# Formation energy and Young's modulus for a set of crystals of space group Amm2 that contain oxygen

For 9 crystals of space group Amm2 that contain oxygen, we calculated the formation energy and Young's modulus with MACE-MPA-0+D3(BJ), using MACE. The results are collected in the table.

```
crystal     formation energy (eV/atom)  Young's modulus (GPa)
Ba2TiPbO6                       -2.603                    137
BaZr2PbO6                       -3.061                    181
KScHf2O6                        -3.343                    177
CaZn3O4                         -1.890                     64
Hf3Ge3N4O6                      -1.842                    171
CsScHf2O6                       -3.271                    160
RbScHf2O6                       -3.319                    181
Sr2HfTiO6                       -3.491                    217
KScSn2O6                        -2.188                    165
```

Crystals with a higher formation energy tend to have a lower Young's modulus. Not every pair fits. Take Hf3Ge3N4O6 (formation energy -1.842 eV/atom, Young's modulus 171 GPa) and Ba2TiPbO6 (formation energy -2.603 eV/atom, Young's modulus 137 GPa): Hf3Ge3N4O6 has the higher formation energy, yet its Young's modulus is higher.